### Density, formation energy and volume per atom of crystals that contain tantalum

For 14 crystals that contain tantalum we calculated the density, formation energy and volume per atom with PBE, using CP2K 2026.2. The results are collected in the table below.

| crystal | density (g/cm³) | formation energy (eV/atom) | volume per atom (Å³) |
|---|---|---|---|
| Ba2TaBiO6 (Fm-3m) | 7.68 | −2.560 | 16.44 |
| Ba3Ti2TaO9 (P4/mmm) | 6.80 | −3.081 | 13.56 |
| TaW3 (P2/m) | 18.51 | −0.076 | 16.43 |
| TaAl (P4/mmm) | 10.31 | −0.226 | 16.74 |
| Ba2TaBiO6 (P4/mmm) | 7.66 | −2.398 | 16.48 |
| Ta4Si3Ge (Pmmm) | 11.39 | −0.189 | 16.05 |
| TaNbCoRu5 (Immm) | 12.02 | −0.143 | 14.48 |
| TaGaC2 (P3m1) | 8.26 | 0.278 | 13.80 |
| LaTaSe4 (Cmc2_1) | 6.56 | −1.112 | 26.81 |
| TaCoRu2 (P4/mmm) | 13.15 | −0.192 | 13.96 |
| K2TaSbO6 (Fm-3m) | 6.02 | −2.012 | 13.15 |
| ScTaO4 (P2/c) | 6.80 | −3.252 | 11.81 |
| HfTaC2 (P6_3mc) | 10.98 | −0.391 | 14.50 |
| TaRuN2 (P-6) | 11.61 | −0.365 | 11.08 |

Broadly speaking, the formation energy follows the density: where one is higher, the other is usually higher. The comparison of TaCoRu2 with TaGaC2 runs counter to this trend. Although TaCoRu2 has the higher density of the two (13.15 g/cm³ against 8.26 g/cm³), its formation energy is lower (−0.192 eV/atom against 0.278 eV/atom). At 0.278 eV/atom, the formation energy of TaGaC2 is the highest in the set. The lowest value, −3.252 eV/atom, belongs to ScTaO4. Averaged over the 5 crystals that contain oxygen, the formation energy is −2.661 eV/atom. For the other crystals the mean is −0.268 eV/atom.

As volumes from PBE usually exceed the measured values slightly, the resulting densities are expected to be slightly low.